The table below lists the change in volume per atom and distance to the site's neighbours of 15 point defects in crystals that contain nitrogen, all calculated with CHGNet 0.3.0+D3(BJ) in the chgnet package.

```
crystal    crystal structure                      defect  change in volume (%)  mean distance to neighbours (Å)
ZnSnN2                   R3m  Cu-doped, cell of 28 atoms                  -0.6                           2.0408
B3P2N                 Cmc2_1   O-doped, cell of 48 atoms                  -0.5                           1.9401
GaInN2                 P-4m2  Al-doped, cell of 32 atoms                  -0.5                           1.9107
Al5BN6                    R3  Fe-doped, cell of 48 atoms                   0.1                           1.9180
Si3Ge3N8                 P-6  Al-doped, cell of 28 atoms                   0.4                           1.8497
AsPN2F4                   Cm   C-doped, cell of 24 atoms                   1.3                           1.7572
BaSi6N8O                Imm2  Al-doped, cell of 32 atoms                   1.5                           1.7998
MgGeN2                  R-3m  Ag-doped, cell of 28 atoms                   1.9                           2.3312
NaNO3                   R-3c                    12.5% Si                   2.0                           1.5766
AlBN2                     Cm                    11.1% Zn                   3.1                           1.9538
Ge3N4                  I-43d                     12.5% C                   3.2                           1.8789
GaN                 wurtzite                    12.5% Au                   3.5                           2.1621
Si3N4                   P31c   S-doped, cell of 28 atoms                   4.1                           2.0779
AlGaB4N6                  Pm  Si-doped, cell of 24 atoms                   4.9                           1.7439
Al5GaP2N4               P31m                      20% Pb                  10.8                           2.6515
```

Of the crystals in the table, Al5GaP2N4 with 20% Pb has the largest change in volume per atom (10.8 %) and Cu-doped ZnSnN2 the smallest change in volume per atom (-0.6 %). If you sort the crystals by distance to the site's neighbours, the change in volume per atom jumps around without any clear trend. Averaged over the 4 crystals that contain aluminium, the change in volume per atom is 4.7 %. For the remaining crystals the mean is 1.5 %.